### Calculated values of distance to the site's neighbours and maximum gap near the Fermi level for point defects in crystals that contain gallium

Calculations with PBE+D3(BJ), performed in CP2K, yield the distance to the site's neighbours and maximum gap near the Fermi level of the 8 point defects in crystals that contain gallium listed below.

| crystal | crystal structure | defect | mean distance to neighbours (Å) | max. gap near the Fermi level (eV) |
|---|---|---|---|---|
| GaAlAs2 | P-4m2 | Sn-doped, cell of 32 atoms | 2.67 | 0.8 |
| MgGa4CdO8 | F-43m | 25% Sn | 2.17 | 1.4 |
| GaInTeSe | R3m | 25% Si | 2.67 | 0.2 |
| Ga2In3As2P3 | Cm | Si-doped, cell of 30 atoms | 2.50 | 0.3 |
| GaIn2AsP2 | P3m1 | Zn-doped, cell of 24 atoms | 2.45 | 0.4 |
| K3GaO3 | C2/m | Rb-doped, cell of 28 atoms | 2.87 | 2.7 |
| GaP | I-4m2 | 12.5% Zn, +1.5% biaxial strain in the (001) plane | 2.35 | 1.3 |
| Al3GaIn2N6 | P31m | Si-doped, cell of 36 atoms | 1.82 | 1.3 |

With respect to the maximum gap near the Fermi level, the extremes are Rb-doped K3GaO3 at 2.7 eV and GaInTeSe with 25% Si at 0.2 eV. No systematic dependence of the maximum gap near the Fermi level on the distance to the site's neighbours can be discerned among the crystals listed. A mean maximum gap near the Fermi level of 0.6 eV is found for the 4 crystals that contain indium, and one of 1.6 eV for the rest.